Results for point defects in crystals that contain oxygen: maximum atomic spin moment and maximum gap near the Fermi level

Listed below are 13 point defects in crystals that contain oxygen together with their maximum atomic spin moment and maximum gap near the Fermi level, as obtained from calculations with HSEsol in VASP 6.6.1. The crystal structures had been relaxed with r2SCAN beforehand.

| crystal | crystal structure | defect | max. spin moment of an atom (μB) | max. gap near the Fermi level (eV) |
|---|---|---|---|---|
| Na3ClO | Pm-3m | Cl vacancy, cell of 39 atoms | 0.006 | 2.1 |
| LuVO4 | I4_1/a | Sn-doped, cell of 24 atoms | 0.246 | 3.4 |
| ScAl2BiO6 | R3 | Sc vacancy, cell of 39 atoms | 0.249 | 3.1 |
| SiCO4 | I4_1md | As-doped, cell of 24 atoms | 0.284 | 2.2 |
| Al2SiO5 | P-1 | Cd-doped, cell of 32 atoms | 0.287 | 5.5 |
| Ba2LaTaO6 | Pmm2 | Ta interstitial, cell of 31 atoms | 0.442 | 1.6 |
| Mg2ZnO3 | P-3m1 | 4.17% N | 0.490 | 1.7 |
| Zr2HfTiO8 | I-4 | Zr vacancy (4-fold site), cell of 23 atoms | 0.643 | 2.6 |
| Ti2SnPbO6 | P4mm | 8.33% F | 0.833 | 1.2 |
| GeSn3O8 | Cmmm | V-doped, cell of 24 atoms | 1.003 | 3.0 |
| Sc2TaNbO8 | P2 | Nb interstitial, cell of 25 atoms | 1.149 | 2.6 |
| Na2SeO4 | Fddd | Se vacancy, cell of 27 atoms | 1.296 | 3.2 |
| MnAl2O4 | spinel | Ag-doped, cell of 56 atoms | 4.493 | 3.9 |

Among the entries, Cd-doped Al2SiO5 has the largest maximum gap near the Fermi level, at 5.5 eV, and Ti2SnPbO6 with 8.33% F has the smallest maximum gap near the Fermi level, at 1.2 eV. For the crystals considered here, the maximum gap near the Fermi level and the maximum atomic spin moment vary largely independently of each other. The 3 crystals that contain aluminium have a mean maximum gap near the Fermi level of 4.2 eV, compared with 2.4 eV for the remaining ones.